The densities of states near the Fermi level of 6 crystals of space group P4/nmm were calculated with revPBE, using GPAW 26.7.0, and are collected in the table. Structural relaxation preceded the calculations and was carried out with PBE. Mean atomic masses were determined from the formulas and are not computed results.

| crystal | mean atomic mass (u) | DOS within 0.2 eV of the Fermi level (states/eV per atom) |
|---|---|---|
| TiNiSi | 45 | 0.537 |
| ZrCuSi2 | 53 | 0.408 |
| ZrCoP2 | 53 | 0.632 |
| HfTiN2 | 64 | 0.403 |
| Cu2As | 67 | 0.355 |
| HfMoN2 | 76 | 0.639 |

With 0.639 states/eV per atom, HfMoN2 shows the highest density of states near the Fermi level of the crystals listed, whereas Cu2As shows the lowest density of states near the Fermi level, 0.355 states/eV per atom. Within the present data, the density of states near the Fermi level gives no clear indication of the mean atomic mass. Although the density of states near the Fermi level of ZrCoP2 (0.632 states/eV per atom) is close to that of HfMoN2 (0.639 states/eV per atom), the mean atomic mass is 53 u for ZrCoP2 and 76 u for HfMoN2.